For 11 point defects in crystals that contain tin, the distance to the site's neighbours and change in volume per atom given below were calculated with PET-OMat-S using UPET 0.3.1.

```
crystal     crystal structure                                         defect  mean distance to neighbours (Å)  change in volume (%)
Cu2ZnSnS4                 I-4                     Ta-doped, cell of 32 atoms                             2.33                -0.648
PtSn2                fluorite                     Bi-doped, cell of 24 atoms                             2.93                 0.951
HfSnS4                    I-4                     Mo-doped, cell of 30 atoms                             2.26                -1.903
GeSnSb2Te5                 Cm                     As-doped, cell of 36 atoms                             2.91                -0.920
TiNiSn           half-Heusler                     Nb-doped, cell of 24 atoms                             2.57                 0.311
Au5Sn                     R32                     In-doped, cell of 24 atoms                             2.98                -0.449
Si2Ge3Sn2C                 Pm                                       12.5% Sb                             2.39                 0.471
Si3Ge4Sn                 P3m1                     Ga-doped, cell of 32 atoms                             2.44                -1.695
Si2Ge3Sn                I-4m2  25% Ga, +1% biaxial strain in the (001) plane                             2.48                 1.021
ZnSnO3                    R-3                     Ge-doped, cell of 40 atoms                             2.28                 1.819
GeSn2C                  P-4m2                     Sb-doped, cell of 32 atoms                             2.79                 1.869
```

The table shows no clear relation between change in volume per atom and distance to the site's neighbours. The largest change in volume per atom, 1.869 %, belongs to Sb-doped GeSn2C, the smallest, -1.903 %, to Mo-doped HfSnS4.